# Computed band gap and electron affinity for films with (11-20) faces

The table below lists the band gap and electron affinity of 9 films with (11-20) faces, calculated at the PBE level with Quantum ESPRESSO 7.5.

| crystal | crystal structure | film | band gap (eV) | electron affinity (eV) |
|---|---|---|---|---|
| AlInS3(11-20) | R3c | 12.7 Å | 1.464 | 4.9 |
| Al3B3PN5(11-20) | – | 9 Å, P at the surface | 1.746 | 3.6 |
| AlBN2(11-20) | – | 9 Å, N at the surface | 2.479 | 2.6 |
| Al2GaAsP2(11-20) | P3m1 | 7.9 Å | 1.260 | 4.2 |
| LaAuO2(11-20) | R-3m | 3.9 Å | 2.930 | 2.0 |
| LaLuO3(11-20) | – | 8 Å, La at the surface | 2.821 | 1.4 |
| GaAl3N4(11-20) | R-3m | 7.3 Å | 0.211 | 4.3 |
| Zn2SeS(11-20) | R3m | 4.0 Å | 2.612 | 3.4 |
| SrCaTeS(11-20) | R3m | 8.8 Å | 2.019 | 2.4 |

The largest electron affinity in the table is found for AlInS3(11-20), at 4.9 eV, and the smallest for LaLuO3(11-20), at 1.4 eV. In general, a larger electron affinity goes along with a smaller band gap in this set. Not all pairs follow the trend. For Zn2SeS(11-20), the electron affinity is larger than for SrCaTeS(11-20) (3.4 eV against 2.4 eV), while the band gap of Zn2SeS(11-20) (2.612 eV) is larger than that of SrCaTeS(11-20) (2.019 eV). For the 5 crystals that contain aluminium, the mean electron affinity amounts to 3.9 eV, whereas the other crystals have a mean of 2.3 eV.